For 14 crystals of three elements, we calculated the minimum direct gaps with PBE in PySCF, and the results are listed in the table. The structures used here had already been relaxed with another method, r2SCAN. The mean atomic mass in the table is not a calculated result. It follows directly from the chemical formula.

| crystal | structure | minimum direct gap (eV) | mean atomic mass (u) |
|---|---|---|---|
| BaCu2Se2 | I4/mmm | 0.3 | 84.47 |
| CdPbTe2 | I4/mcm | 0.4 | 143.70 |
| Pb2SeS | R-3m | 0.4 | 131.36 |
| NbTlS3 | Pnma | 0.5 | 78.69 |
| TaTlS3 | Pnma | 0.6 | 96.30 |
| BaPCl | Cc | 0.8 | 67.92 |
| Mg2CdN2 | P-3m1 | 0.8 | 37.81 |
| Tl3AsS3 | R3m | 1.1 | 112.03 |
| SrMg2N2 | P-3m1 | 1.8 | 32.85 |
| LuNbO4 | P-4m2 | 1.9 | 55.31 |
| LaNbO4 | P-4m2 | 2.1 | 49.30 |
| Si7GeC8 | P3m1 | 3.4 | 22.83 |
| WGeO4 | P2_13 | 3.7 | 53.41 |
| ZrHf2O6 | P-3m1 | 3.8 | 60.47 |

In most cases, going to a crystal with a larger minimum direct gap brings a lower mean atomic mass. ZrHf2O6 and SrMg2N2 run against this: ZrHf2O6 has the larger minimum direct gap (3.8 eV against 1.8 eV), yet its mean atomic mass is higher (60.47 u against 32.85 u). Here is a further case. Compare Tl3AsS3, whose minimum direct gap is 1.1 eV, with NbTlS3, whose minimum direct gap is 0.5 eV. Although Tl3AsS3 has the larger minimum direct gap, its mean atomic mass of 112.03 u is higher than the 78.69 u found for NbTlS3. If we split the table, the 4 crystals that contain oxygen average 2.9 eV in minimum direct gap, and the rest average 1.0 eV.